Calculations with PET-MAD-S 1.6 in UPET give the volumes per atom for the 16 crystals of three elements in the table below. Note the difference in origin: the mean atomic mass follows from the formula, while the other values were calculated.

| crystal | mean atomic mass (u) | volume per atom (Å³) |
|---|---|---|
| V4N3O (Pm-3m) | 33 | 8.73 |
| Nb2O2F3 (C2/c) | 39 | 12.88 |
| ZrRuB (P-62m) | 68 | 13.31 |
| Ta3Si5Ge (C2) | 84 | 14.52 |
| YCuO2 (R-3m) | 46 | 15.29 |
| In2Ni3S2 (R-3m) | 67 | 16.14 |
| WSO2 (P4/mmm) | 62 | 16.90 |
| LaRu2Si2 (I4/mmm) | 79 | 17.96 |
| SiSnP2 (I-42d) | 52 | 21.62 |
| In2SbAs (P4/mmm) | 107 | 25.64 |
| K2MgCl4 (I4/mmm) | 35 | 27.16 |
| ZnHg3Te4 (Cmmm) | 147 | 27.54 |
| Pb5Se2S3 (Imm2) | 129 | 28.02 |
| In3SbP2 (I-4m2) | 88 | 28.56 |
| MgSnSe2 (P-6m2) | 75 | 29.25 |
| SrZrBi2 (R-3m) | 149 | 32.21 |

Of all the crystals in the table, SrZrBi2 has the largest volume per atom, 32.21 Å³, and V4N3O the smallest, 8.73 Å³. As a rule of thumb, a larger volume per atom goes with a higher mean atomic mass in this table, with some exceptions. K2MgCl4 and Ta3Si5Ge go against this. Although K2MgCl4 has the larger volume per atom of the two (27.16 Å³ and 14.52 Å³), its mean atomic mass of 35 u is lower than the 84 u of Ta3Si5Ge. If we take the 4 crystals that contain oxygen, their volume per atom averages 13.45 Å³. For the rest of the table the average is 23.49 Å³.